## Crystals of space group P3m1: longitudinal speed of sound and elastic constant C44

This table gives calculated longitudinal speed of sound and elastic constant C44 for 9 crystals of space group P3m1. All values come from SevenNet-0 calculations that we run in SevenNet.

| crystal | longitudinal speed of sound (km/s) | C44 (GPa) |
|---|---|---|
| Hg6TeSe5 | 2.6 | 7.6 |
| Hg2SeS | 2.8 | 8.6 |
| CdSn2Te2Se | 3.1 | 20.4 |
| Zn3Te2Se | 3.6 | 14.9 |
| CoPdPt | 4.2 | 51.2 |
| Fe2Co5Ni3 | 5.3 | 38.5 |
| HfSi2C3 | 6.6 | 25.7 |
| MnFe2Ni | 6.7 | 96.3 |
| ZrHfTiN3 | 6.8 | 146.3 |

At 6.8 km/s, the longitudinal speed of sound of ZrHfTiN3 is the highest longitudinal speed of sound in the table. The lowest longitudinal speed of sound belongs to Hg6TeSe5, with 2.6 km/s. The longitudinal speed of sound and the elastic constant C44 mostly rise together: a higher longitudinal speed of sound usually comes with a higher elastic constant C44. The trend breaks for HfSi2C3 and CoPdPt. Although the longitudinal speed of sound of HfSi2C3 is higher (6.6 km/s, compared with 4.2 km/s for CoPdPt), the elastic constant C44 of HfSi2C3 is lower (25.7 GPa, compared with 51.2 GPa). If we split the table, the 4 crystals that contain selenium reach a mean longitudinal speed of sound of 3.0 km/s, and the rest reach 5.9 km/s. HfSi2C3 and MnFe2Ni have nearly the same longitudinal speed of sound (6.6 km/s and 6.7 km/s), but their elastic constants C44 differ clearly (25.7 GPa and 96.3 GPa).